This data set contains 8 crystals that contain molybdenum. For each, the unnamed code with r2SCAN provides the calculated elastic constant C33, shear modulus, Debye temperature and density.

| crystal | C33 (GPa) | shear modulus (GPa) | elastic Debye temperature (K) | density (g/cm³) |
|---|---|---|---|---|
| TaVMoP3 (P3m1) | 429.4 | 133.9 | 552.2 | 8.0 |
| NbMoCN (P3m1) | 772.6 | 198.2 | 731.4 | 8.4 |
| ZrNb2MoN4 (P-6m2) | 603.6 | 168.4 | 677.6 | 8.2 |
| CoMo2 (I4/mcm) | 459.0 | 119.6 | 479.0 | 10.0 |
| MoN (NiAs type) | 598.4 | 134.3 | 595.1 | 9.2 |
| TiTaMoP3 (P3m1) | 390.6 | 111.7 | 511.2 | 7.6 |
| WMo2C3 (P-6m2) | 926.6 | 267.0 | 743.9 | 11.0 |
| TaWMoAs3 (P3m1) | 399.3 | 113.1 | 407.7 | 11.5 |

In most cases, a crystal whose Debye temperature is higher also has a higher shear modulus. TiTaMoP3 and CoMo2 run against this tendency: TiTaMoP3 has the higher Debye temperature (511.2 K against 479.0 K), yet its shear modulus is lower (111.7 GPa against 119.6 GPa). Nearly equal Debye temperatures (731.4 K for NbMoCN, 743.9 K for WMo2C3) go with clearly different shear moduli (198.2 GPa and 267.0 GPa).